Crystals of space group P2_1 that contain germanium, with lattice parameter a and lattice parameter b

For each of 7 crystals of space group P2_1 that contain germanium, lattice parameter a and lattice parameter b are given. These were obtained with PET-OMat-S, run in UPET.

```
crystal   a (Å)  b (Å)
SiGe5     5.973   5.96
CoMoGe2   4.897   4.78
FePtSiGe  4.642   4.71
FePdSiGe  4.746   4.70
Mn2SiGe   4.646   4.64
CoIrSiGe  4.643   4.63
FeNiSiGe  4.541   4.58
```

Where the lattice parameter a is larger, the lattice parameter b is usually larger as well. Against this trend, the lattice parameter b of Mn2SiGe (4.64 Å) is smaller than that of FePtSiGe (4.71 Å), even though the lattice parameter a of Mn2SiGe (4.646 Å) is larger than that of FePtSiGe (4.642 Å). The lattice parameter b ranges from 4.58 Å for FeNiSiGe to 5.96 Å for SiGe5. A steady rise in lattice parameter b is seen as one element moves down its group: FeNiSiGe 4.58 Å, FePdSiGe 4.70 Å, FePtSiGe 4.71 Å.